Crystals of space group I4/mmm that contain nitrogen: volume per atom and density

The table lists the volume per atom and density of 9 crystals of space group I4/mmm that contain nitrogen, calculated with PBE in the unnamed plane-wave code.

| crystal | volume per atom (Å³) | density (g/cm³) |
|---|---|---|
| B2N | 8.2 | 2.4 |
| Al2GaN3 | 8.9 | 5.2 |
| Al3Ga2N5 | 9.0 | 5.4 |
| AlGa2N3 | 9.3 | 6.2 |
| Zr2Al3N5 | 10.5 | 5.3 |
| Zr2TiN3 | 11.4 | 6.6 |
| Zr2MnN2 | 12.5 | 7.1 |
| Y3AlN4 | 13.5 | 5.4 |
| LaLu2N3 | 21.2 | 6.9 |

In most cases, a crystal with a higher density also has a larger volume per atom. Compared with Y3AlN4, Zr2TiN3 has the higher density (6.6 g/cm³ against 5.4 g/cm³) and still the smaller volume per atom (11.4 Å³ against 13.5 Å³). The density of a crystal follows from the mean atomic mass over the volume per atom. A mass in u divided by a volume in Å³, times 1.6605, yields the density in g/cm³.